### Crystals of space group P2_1/c compared by band gap and formation energy

The following table gives calculated band gap and formation energy for 8 crystals of space group P2_1/c. The calculations used PBEsol and were carried out in VASP 6.6.1. The mean atomic mass in the table is not a calculated result. It follows directly from the formula.

```
crystal    mean atomic mass (u)  band gap (eV)  formation energy (eV/atom)
LiBeN                      9.99            2.6                     -0.9466
LiScN2Cl2                 25.14            0.0                     -1.1699
MgInPO5                   31.26            2.9                     -2.2774
MnRhS4                    47.68            0.0                     -0.6956
NiSeS                     56.57            0.0                     -0.3038
NiHgO2                    72.82            0.4                     -0.5960
Sn2SeS                    87.11            0.6                     -0.4683
CdSb4                    119.89            0.0                      0.0877
```

Sorting by formation energy and by mean atomic mass gives broadly similar orders, since crystals with a higher formation energy tend to have a higher mean atomic mass. When LiBeN and MgInPO5 are compared, the tendency is reversed: LiBeN has the higher formation energy, -0.9466 eV/atom against -2.2774 eV/atom, yet its mean atomic mass is lower, 9.99 u against 31.26 u. The formation energy spans a range from -2.2774 eV/atom for MgInPO5 up to 0.0877 eV/atom for CdSb4.